## Films with (11-20) faces: surface energy, mean nearest-neighbour distance and electron affinity

This screening covers 8 films with (11-20) faces. For each crystal, the surface energy, mean nearest-neighbour distance and electron affinity were computed at the PBE level using VASP.

| crystal | crystal structure | film | surface energy (J/m²) | mean nearest-neighbour distance (Å) | electron affinity (eV) |
|---|---|---|---|---|---|
| Ga2AsN(11-20) | P3m1 | 3.6 Å | 0.0 | 2.003 | 3.268 |
| Mg2SeS(11-20) | R3m | 4.1 Å | 0.4 | 2.409 | 3.236 |
| NaCrSe2(11-20) | R-3m | 7.6 Å | 0.6 | 2.575 | 4.089 |
| AlSb(11-20) | wurtzite | 6.6 Å | 0.5 | 2.675 | 4.459 |
| RbLaCl4(11-20) | R-3m | 10.2 Å | 0.1 | 2.878 | 2.929 |
| ZnGeN2(11-20) | R3m | 6.4 Å | 1.1 | 1.856 | 4.892 |
| Ga2SbP(11-20) | P3m1 | 4.1 Å | 0.3 | 2.398 | 3.772 |
| ZnSiN2(11-20) | P3m1 | 7.7 Å | 0.9 | 1.775 | 4.146 |

Sorting by surface energy roughly sorts the crystals by electron affinity as well. Where the surface energy is higher, the electron affinity is usually larger. Mg2SeS(11-20) and Ga2AsN(11-20) run against this trend. Mg2SeS(11-20) has the higher surface energy (0.4 J/m² against 0.0 J/m²). Yet its electron affinity is smaller, at 3.236 eV against 3.268 eV.